This table holds formation energy, minimum optical phonon frequency and shear modulus for 20 crystals that contain iridium. The values come from PET-OMat-S calculations in UPET.

```
crystal              formation energy (eV/atom)  min. optical phonon at Γ (cm⁻¹)  shear modulus (GPa)
CrCoIrPb (F-43m)                           0.37                              128                 48.5
Ni2Ir4Ge3 (Amm2)                          -0.08                               45                 40.6
Mn2Ni3Ir3 (P4mm)                          -0.12                              111                121.6
Zn2AuIrGe2 (R3m)                          -0.16                               39                 16.9
Ir5B4 (P6_3/mmc)                          -0.17                               52                102.6
AlCoCuIr (F-43m)                          -0.27                              154                 65.5
ZrTa2Co8Ir (Cm)                           -0.27                               89                112.8
Ga3Co2Ir (P4/mmm)                         -0.30                               80                 69.4
PtIr3Ge4 (Pm)                             -0.37                               66                 68.6
NiPd2IrGe2 (P-4m2)                        -0.39                               63                 41.0
Ti4CoIr7 (C2/m)                           -0.41                             -105                103.4
Ni3Ir3Si2Ge (P-6)                         -0.42                               71                 71.3
Ir2RuSi6 (I4/mmm)                         -0.43                               89                 46.1
Pt3IrGe4 (Pm)                             -0.44                               47                 54.0
CoIr2Si6 (I4/mmm)                         -0.47                               85                 36.9
Al4Ni2AgIr (P4/mmm)                       -0.52                               78                 37.3
Pt3IrSi2Ge2 (Pm)                          -0.57                               39                 65.7
VIrSi (P-62m)                             -0.61                               87                 84.4
CoIr3Si4 (Pm)                             -0.63                              104                 94.0
Al6Co2RhIr3 (P-3m1)                       -0.87                               80                 87.2
```

Shear modulus and minimum optical phonon frequency show no clear relation in this table. Ir5B4 and Ti4CoIr7 have nearly the same shear modulus (102.6 GPa and 103.4 GPa) but clearly different minimum optical phonon frequency: 52 cm⁻¹ against -105 cm⁻¹.

The highest shear modulus belongs to Mn2Ni3Ir3, the lowest to Zn2AuIrGe2. Averaged over the 7 crystals that contain germanium, the shear modulus is 51.2 GPa. The remaining crystals average 77.7 GPa. Where the table shows a negative phonon frequency, the mode is imaginary and the structure is not stable in this form.